Density of states near the Fermi level, lattice parameter a, density and Fermi velocity of crystals with the bcc structure

We report here the density of states near the Fermi level, lattice parameter a, density and Fermi velocity of 11 crystals with the bcc structure, each calculated with RPBE in SIESTA 5.4.2.

| crystal | DOS within 0.2 eV of the Fermi level (states/eV per atom) | a (Å) | density (g/cm³) | mean Fermi velocity (×10⁵ m/s) |
|---|---|---|---|---|
| Sc | 2.60 | 3.72 | 2.91 | 2.2 |
| Ti | 2.43 | 3.29 | 4.46 | 2.8 |
| Nb | 1.57 | 3.33 | 8.34 | 5.4 |
| Ta | 1.36 | 3.34 | 16.11 | 5.8 |
| K | 0.65 | 5.13 | 0.96 | 9.3 |
| Mo | 0.64 | 3.18 | 9.92 | 7.7 |
| In | 0.49 | 3.90 | 6.43 | 13.9 |
| Li | 0.48 | 3.46 | 0.56 | 8.5 |
| Na | 0.45 | 4.26 | 0.99 | 11.2 |
| W | 0.44 | 3.20 | 18.61 | 7.9 |
| Au | 0.29 | 3.34 | 17.51 | 13.9 |

There is a clear tendency for the density of states near the Fermi level to be lower in crystals whose Fermi velocity is higher. Exceptions do occur. In has a higher Fermi velocity than W (13.9 ×10⁵ m/s against 7.9 ×10⁵ m/s), yet its density of states near the Fermi level is higher (0.49 states/eV per atom against 0.44 states/eV per atom).